Here are 18 crystals of space group R3m with their mean nearest-neighbour distance and density. The values were calculated with PET-MAD-S 1.6, using UPET. I should add that the mean atomic mass was not calculated in the runs. You get it from the formula alone.

| crystal | mean atomic mass (u) | mean nearest-neighbour distance (Å) | density (g/cm³) |
|---|---|---|---|
| SnPbTe2 | 145.3 | 3.072 | 6.8 |
| WMoN | 97.9 | 2.163 | 13.6 |
| TiRuCN | 43.7 | 2.011 | 7.0 |
| SiSnC2 | 42.7 | 1.953 | 5.4 |
| MgTiNi2Bi2 | 101.3 | 2.592 | 8.9 |
| Al3InAsP3 | 45.5 | 2.407 | 3.4 |
| Si3Sn2Pb3 | 117.9 | 2.693 | 6.2 |
| SiGe3 | 61.5 | 2.415 | 4.6 |
| HfTi2Nb2N5 | 53.0 | 2.171 | 8.4 |
| AlCu2Ag2 | 74.0 | 2.622 | 8.3 |
| Al2GaB2P5 | 30.0 | 2.131 | 3.0 |
| Ge2BiSb3Te8 | 124.3 | 3.009 | 6.8 |
| CaMgSi2Ge2 | 44.3 | 2.609 | 3.5 |
| GeSn2Pb | 129.3 | 2.736 | 6.3 |
| HfNbCN | 74.4 | 2.242 | 10.7 |
| Si7Sn | 39.4 | 2.378 | 3.0 |
| Zr4SeS7 | 55.7 | 2.583 | 3.8 |
| Rb2K2ZnP2 | 53.8 | 2.874 | 2.5 |

As a rough guide, the crystals whose mean nearest-neighbour distance is larger are mostly also the ones whose mean atomic mass is higher. An example that does not fit is CaMgSi2Ge2, whose mean nearest-neighbour distance of 2.609 Å is larger than the 2.163 Å of WMoN, while its mean atomic mass, at 44.3 u, is lower than the 97.9 u of WMoN. WMoN and Al2GaB2P5 have nearly the same mean nearest-neighbour distance (2.163 Å and 2.131 Å), but their mean atomic mass differs clearly: 97.9 u against 30.0 u. The mean nearest-neighbour distance ranges from 1.953 Å for SiSnC2 up to 3.072 Å for SnPbTe2.